**Transverse speed of sound, isotopically pure lattice thermal conductivity at 300 K and density for a set of crystals of space group P-4m2**

This table collects calculated transverse speed of sound, isotopically pure lattice thermal conductivity at 300 K and density for 6 crystals of space group P-4m2. The calculations were carried out in VASP with r2SCAN.

| crystal | transverse speed of sound (km/s) | lattice thermal conductivity at 300 K, single isotopes (W/(m K)) | density (g/cm³) |
|---|---|---|---|
| GaAlN2 | 5.0 | 157.6 | 4.746 |
| GaAlAs2 | 3.2 | 45.0 | 4.482 |
| Mg2SeS | 2.7 | 22.3 | 2.725 |
| AlGaIn2As4 | 2.7 | 20.2 | 5.095 |
| AlGaIn2Sb4 | 2.3 | 14.9 | 5.262 |
| Cd2TeSe | 1.6 | 4.9 | 5.599 |

The transverse speed of sound ranges from 1.6 km/s for Cd2TeSe up to 5.0 km/s for GaAlN2. There is a general tendency for the transverse speed of sound to be higher where the isotopically pure lattice thermal conductivity at 300 K is higher.